Table of minimum direct gap and mean nearest-neighbour distance for crystals that contain aluminium

This table gathers calculated minimum direct gap and mean nearest-neighbour distance for 6 crystals that contain aluminium. The calculations were done in CP2K with PBE+D4. Unlike the other columns, the mean atomic mass is not calculated here but taken from the formula.

| crystal | mean atomic mass (u) | minimum direct gap (eV) | mean nearest-neighbour distance (Å) |
|---|---|---|---|
| Al3BN4 (P-43m) | 18.5 | 3.376 | 1.7382 |
| Al2PN (Pmc2_1) | 24.7 | 0.754 | 2.0221 |
| Al2AsP (Cm) | 40.0 | 1.831 | 2.3932 |
| Al2AsP (P-4m2) | 40.0 | 1.491 | 2.3938 |
| GaAlAs2 (P-4m2) | 61.6 | 1.056 | 2.4552 |
| CsLaAl2As2 (Pm) | 79.3 | 0.298 | 2.8097 |

The largest mean nearest-neighbour distance belongs to CsLaAl2As2 (2.8097 Å). The smallest mean nearest-neighbour distance belongs to Al3BN4 (1.7382 Å). As a rule of thumb for this table, the mean atomic mass is higher in crystals whose mean nearest-neighbour distance is larger.